## Computed values for crystals with the wurtzite structure: lattice parameter c and mean nearest-neighbour distance

For 10 crystals with the wurtzite structure I ran SevenNet-l3i5 calculations in SevenNet 0.13.0. The table shows the resulting lattice parameter c and mean nearest-neighbour distance. The mean atomic mass in the table is taken from the formula and is not a calculation result.

\begin{tabular}{lrrr}
\hline
crystal & c (Å) & mean nearest-neighbour distance (Å) & mean atomic mass (u) \\
\hline
BN & 4.22 & 1.5669 & 12.41 \\
BP & 5.31 & 1.9643 & 20.89 \\
NbN & 6.07 & 1.9947 & 53.46 \\
LiCl & 6.27 & 2.3941 & 21.20 \\
AlP & 6.37 & 2.3812 & 28.98 \\
GaP & 6.39 & 2.3830 & 50.35 \\
CdS & 6.86 & 2.5713 & 72.23 \\
InP & 6.89 & 2.5761 & 72.90 \\
CuF & 6.91 & 1.9274 & 41.27 \\
SiPb & 7.40 & 2.7484 & 117.64 \\
\hline
\end{tabular}

I get the largest lattice parameter c for SiPb, 7.40 Å, and the smallest lattice parameter c for BN, 4.22 Å. As a rough trend, the entries with a larger lattice parameter c also have a higher mean atomic mass.

I'd point to AlP and NbN as one exception. The lattice parameter c is 6.37 Å for AlP and 6.07 Å for NbN, while the mean atomic mass is 28.98 u for AlP and 53.46 u for NbN, so the mean atomic mass of AlP is lower despite its larger lattice parameter c. The lattice parameter c climbs steadily along BP 5.31 Å, AlP 6.37 Å, GaP 6.39 Å, InP 6.89 Å, where the only change is one element moving down the group.